## Debye temperature, mean nearest-neighbour distance and elastic constant C44 of crystals that contain chlorine

Using VASP and PBEsol, the Debye temperature, mean nearest-neighbour distance and elastic constant C44 were calculated for 7 crystals that contain chlorine. The results are tabulated below.

| crystal | elastic Debye temperature (K) | mean nearest-neighbour distance (Å) | C44 (GPa) |
|---|---|---|---|
| BaSrBiCl (P4/mmm) | 173.0 | 3.3047 | 9.25 |
| BaSrCl4 (P4/mmm) | 214.2 | 3.0425 | 9.73 |
| Tl2WCl6 (Fm-3m) | 139.3 | 2.5870 | 11.72 |
| BaICl (P4/nmm) | 169.3 | 3.2319 | 13.00 |
| CdSn2Cl6 (P-31m) | 173.5 | 2.6801 | 17.19 |
| Ca2AsCl (R-3m) | 291.3 | 2.9057 | 19.33 |
| Sc3C2Cl (P-3m1) | 600.8 | 2.3321 | 53.92 |

The mean nearest-neighbour distances range from 2.3321 Å for Sc3C2Cl to 3.3047 Å for BaSrBiCl. In general, the mean nearest-neighbour distance falls as the elastic constant C44 rises, though not in every case. A case that does not fit is the comparison of Ca2AsCl (elastic constant C44 19.33 GPa, mean nearest-neighbour distance 2.9057 Å) with Tl2WCl6 (elastic constant C44 11.72 GPa, mean nearest-neighbour distance 2.5870 Å), where the higher elastic constant C44 is accompanied by a larger mean nearest-neighbour distance.